### Films with (11-20) faces that contain arsenic and their mean nearest-neighbour distance and surface energy

We calculated the mean nearest-neighbour distance and surface energy of 12 films with (11-20) faces that contain arsenic at the SevenNet-l3i5 level with SevenNet. The values are listed in the table below.

```
crystal,crystal structure,film,mean nearest-neighbour distance (Å),surface energy (J/m²)
AlGa2As3(11-20),P3m1,4.1 Å,2.4214,0.5
MgSnAs2(11-20),R3m,6.5 Å,2.5828,0.4
In2SbAs(11-20),P3m1,6.8 Å,2.7168,0.3
AlB2AsP2(11-20),P3m1,5.0 Å,2.0223,0.9
SrAl2GaAs(11-20),P3m1,8.5 Å,2.6746,0.5
Al2Ga3As4P(11-20),R3m,8.1 Å,2.4258,0.6
Ga3In2As5(11-20),R3m,4.2 Å,2.4733,0.4
Ga3AsPN(11-20),P3m1,5.6 Å,2.1515,0.4
Ga3As2P(11-20),P3m1,5.9 Å,2.4086,0.6
Mg2Sn2As3(11-20),R3m,4.1 Å,2.7413,0.3
GaAlAs2(11-20),R3m,6.0 Å,2.4586,0.6
GaInSbAs(11-20),P3m1,6.6 Å,2.5596,0.4
```

As a rule, though not in every case, the surface energy is lower for crystals whose mean nearest-neighbour distance is larger. GaAlAs2(11-20) and Ga3AsPN(11-20) provide a counterexample. The mean nearest-neighbour distance of GaAlAs2(11-20) is larger (2.4586 Å against 2.1515 Å), but the surface energy of GaAlAs2(11-20) is higher (0.6 J/m² against 0.4 J/m²). A comparison of SrAl2GaAs(11-20) with Ga3In2As5(11-20) gives a further counter-example. Despite its larger mean nearest-neighbour distance (2.6746 Å, against 2.4733 Å for Ga3In2As5(11-20)), SrAl2GaAs(11-20) shows a surface energy of 0.5 J/m², which is higher than the value of 0.4 J/m² obtained for Ga3In2As5(11-20). The values of mean nearest-neighbour distance span the interval between 2.0223 Å, for AlB2AsP2(11-20), and 2.7413 Å, for Mg2Sn2As3(11-20).